Calculations with HSEsol in VASP 6.6.1 were carried out for 7 crystals that contain platinum, and the resulting band gaps are tabulated below. The geometries were taken from an earlier relaxation carried out with r2SCAN. The column of mean atomic masses was derived from the formulas, not from the calculations.

```
crystal      structure  mean atomic mass (u)  band gap (eV)
TiPt2SnS8         C2/m                 67.77           1.13
Cs2PtCl3F3        Fmm2                 69.36           3.51
Cs2PtCl6         Fm-3m                 74.84           3.39
PtS           P4_2/mmc                113.57           1.57
HgPt2Se3         P-3m1                137.94           0.00
AlPt3       Cu3Au type                153.06           0.00
PtTe         NiAs type                161.34           0.00
```

On the whole, a higher mean atomic mass is accompanied by a smaller band gap, though some exceptions occur. An exception to this is found in Cs2PtCl6 and TiPt2SnS8. The mean atomic mass of Cs2PtCl6 is higher (74.84 u against 67.77 u), yet its band gap is larger, at 3.39 eV compared with 1.13 eV.